Crystals of the Cu3Au type: density and lattice parameter a

Calculations with PBEsol+D3 in GPAW gave density and lattice parameter a for 7 crystals of the Cu3Au type, as tabulated below. The mean atomic mass needs no calculation. It is fixed by the formula.

```
crystal,density (g/cm³),mean atomic mass (u),a (Å)
In3Sb,7.54,116.55,4.682
Ni3Ge,9.61,62.18,3.502
Cu3Pd,10.37,74.26,3.624
CoPd3,11.72,94.55,3.770
Rh3Ir,15.52,125.24,3.770
MnPt3,18.78,160.04,3.840
NiPt3,19.54,160.98,3.796
```

- The table shows a tendency for lattice parameter a to be larger where mean atomic mass is higher.
- NiPt3 and In3Sb run against this tendency. NiPt3 has the higher mean atomic mass, 160.98 u against 116.55 u, yet its lattice parameter a is smaller: 3.796 Å against 4.682 Å.
- In3Sb has the largest lattice parameter a, 4.682 Å, and Ni3Ge the smallest, 3.502 Å.